### Crystals that contain lithium: density, shear modulus and transverse speed of sound

We calculated density, shear modulus and transverse speed of sound for 8 crystals that contain lithium. All values come from PBEsol calculations carried out in VASP 6.6.1.

```
crystal	density (g/cm³)	shear modulus (GPa)	transverse speed of sound (km/s)
CaLiP (P-62m)	2.3	43	4.36
LiScO2 (Pnma)	3.0	46	3.88
Li2S (Pnma)	1.8	25	3.73
LiSnBO4 (I-4)	4.3	41	3.08
LiInS2 (R-3m)	4.2	36	2.93
Li2GaRh (F-43m)	6.0	39	2.56
SrLi4Se2I2 (P4/mmm)	3.5	11	1.74
LiInTe2 (I-42d)	4.8	10	1.46
```

On the whole, density and transverse speed of sound move in opposite directions here: where the density is higher, the transverse speed of sound is mostly lower. The tendency does not hold for LiSnBO4 and SrLi4Se2I2. Although the density of LiSnBO4 is higher (4.3 g/cm³ compared with 3.5 g/cm³), its transverse speed of sound of 3.08 km/s is higher than the 1.74 km/s of SrLi4Se2I2.